## Films with (11-20) faces: band gap and surface energy

The table below lists the band gap and surface energy of 10 films with (11-20) faces, all calculated with PBEsol in Quantum ESPRESSO.

```json
[
  {"crystal": "TaN(11-20)", "crystal structure": "WC type", "film": "5.8 Å", "band gap (eV)": 0.00, "surface energy (J/m²)": 3.4},
  {"crystal": "Si2GeC(11-20)", "crystal structure": "R3m", "film": "10.0 Å", "band gap (eV)": 0.00, "surface energy (J/m²)": 0.6},
  {"crystal": "TaCu(11-20)", "crystal structure": "R-3m", "film": "5.5 Å", "band gap (eV)": 0.00, "surface energy (J/m²)": 2.2},
  {"crystal": "PdPt(11-20)", "crystal structure": "R-3m", "film": "5.5 Å", "band gap (eV)": 0.00, "surface energy (J/m²)": 2.3},
  {"crystal": "NaMoO2(11-20)", "crystal structure": "R-3m", "film": "4.2 Å", "band gap (eV)": 0.00, "surface energy (J/m²)": 1.4},
  {"crystal": "Ga2CO(11-20)", "crystal structure": "P3m1", "film": "8.3 Å", "band gap (eV)": 0.00, "surface energy (J/m²)": 1.2},
  {"crystal": "Ga2In3As3P2(11-20)", "crystal structure": "R3m", "film": "6.2 Å", "band gap (eV)": 0.37, "surface energy (J/m²)": 0.7},
  {"crystal": "Pb2SeS(11-20)", "crystal structure": "P3m1", "film": "5.0 Å", "band gap (eV)": 1.72, "surface energy (J/m²)": 0.2},
  {"crystal": "AgAu(11-20)", "crystal structure": "WC type", "film": "7.2 Å", "band gap (eV)": 0.00, "surface energy (J/m²)": 1.2},
  {"crystal": "AlN(11-20)", "crystal structure": "wurtzite", "film": "9.3 Å", "band gap (eV)": 2.95, "surface energy (J/m²)": 2.4}
]
```

For the surface energy, the extremes are TaN(11-20) (3.4 J/m²) and Pb2SeS(11-20) (0.2 J/m²), the former being the highest and the latter the lowest. Knowing the surface energy of a crystal here tells us little about its band gap.